This table collects 10 crystals of space group R-3m together with their band gaps. The values come from calculations with LDA, run in CP2K. The crystal structures themselves come from an earlier relaxation with r2SCAN, a separate method. Unlike the other columns, the mean atomic mass is not calculated from the crystal structure but from the formula alone.

\begin{tabular}{lrr}
\hline
crystal & band gap (eV) & mean atomic mass (u) \\
\hline
NaCrSe2 & 0.6 & 58.2 \\
Zn2GaIn3O8 & 1.3 & 48.1 \\
YSc2GaN4 & 0.4 & 38.1 \\
Ga4Br7 & 2.0 & 76.2 \\
Sc4GaN5 & 0.3 & 32.0 \\
ZrTiC2 & 0.0 & 40.8 \\
CsCrS2 & 0.9 & 62.3 \\
Ag & 0.0 & 107.9 \\
In6O & 0.0 & 100.7 \\
Ga6O & 0.0 & 62.0 \\
\hline
\end{tabular}

For this set of crystals, there is no clear link between the mean atomic mass and the band gap. CsCrS2 and Ga6O are close in mean atomic mass, 62.3 u against 62.0 u, yet they differ clearly in band gap, 0.9 eV against 0.0 eV.